We compute the work function and density of states near the Fermi level of 15 films with (010) faces with r2SCAN, using VASP, and collect the results in the table below. A preceding relaxation with PBEsol provides the crystal structures used here.

| crystal | crystal structure | film | work function (eV) | DOS within 0.2 eV of the Fermi level (states/eV per atom) |
|---|---|---|---|---|
| Zr3CN2(010) | Immm | 4.6 Å | 2.23 | 0.5 |
| Mg2Bi(010) | Amm2 | 5.3 Å | 3.17 | 0.4 |
| Ti4CN3(010) | C2/m | 6.0 Å | 3.50 | 0.5 |
| ZrTaN2(010) | C2/m | 7.6 Å | 3.91 | 0.5 |
| Si3GeSn6Pb2(010) | – | 8 Å, Pb at the surface | 4.08 | 0.4 |
| Sc4Hf2Pt9Si6(010) | – | 13 Å, Hf at the surface | 4.24 | 0.3 |
| Al5CoNi(010) | Cm | 4.2 Å | 4.33 | 0.7 |
| NiCu5(010) | C2/m | 3.8 Å | 4.61 | 0.5 |
| Nb6AsP5(010) | Imm2 | 10.1 Å | 4.63 | 0.5 |
| WSiC2(010) | Pmn2_1 | 6.6 Å | 4.71 | 1.0 |
| CuRuBC(010) | Amm2 | 3.5 Å | 4.75 | 0.7 |
| NiPtRu2(010) | Cm | 4.0 Å | 4.75 | 1.6 |
| W3Mo(010) | Immm | 8.9 Å | 4.83 | 0.7 |
| NiSi(010) | Pmmn | 6.5 Å | 4.91 | 0.3 |
| SiC(010) | Cm | 7.4 Å | 5.10 | 0.3 |

With 5.10 eV, SiC(010) reaches the largest work function of the set. Zr3CN2(010) marks the other end with 2.23 eV. The density of states near the Fermi level and the work function show no clear relation in this table. For the 3 entries that contain nitrogen, the average work function comes to 3.21 eV, while the remaining entries average 4.51 eV.